Using the unnamed code at the r2SCAN level, the density, formation energy and volume per atom were obtained for 9 crystals that contain gold. They are listed below. The mean atomic mass column is obtained from the formula, not from the calculations.

| crystal | structure | density (g/cm³) | formation energy (eV/atom) | mean atomic mass (u) | volume per atom (Å³) |
|---|---|---|---|---|---|
| InAu3 | Fm-3m | 15.845 | -0.0994 | 176.4 | 18.490 |
| InAu3Sb2 | I4/mmm | 11.355 | -0.0969 | 158.2 | 23.135 |
| Au3N | ReO3 type | 12.792 | 0.8315 | 151.2 | 19.630 |
| In7Au4Sn | P-43m | 9.959 | -0.2842 | 142.5 | 23.765 |
| Al2Tl2CoAu | R-3m | 9.483 | 0.0012 | 119.8 | 20.973 |
| GaAuTeSe | I2_12_12_1 | 7.183 | -0.3082 | 118.3 | 27.351 |
| Ag8Au | I4/mmm | 11.303 | -0.0285 | 117.8 | 17.302 |
| InCu2Au | P3m1 | 11.328 | 0.1416 | 109.7 | 16.083 |
| AuSbS3 | C2/c | 5.983 | -0.0545 | 83.0 | 23.032 |

The volume per atom tends to fall as the formation energy rises. Au3N and Ag8Au go against this: Au3N has the higher formation energy (0.8315 eV/atom against -0.0285 eV/atom), yet its volume per atom is larger (19.630 Å³ against 17.302 Å³). Likewise, Al2Tl2CoAu and InAu3 do not follow the pattern. Al2Tl2CoAu has the higher formation energy, 0.0012 eV/atom against -0.0994 eV/atom. Its volume per atom, however, is larger than the one obtained for InAu3: 20.973 Å³ compared with 18.490 Å³.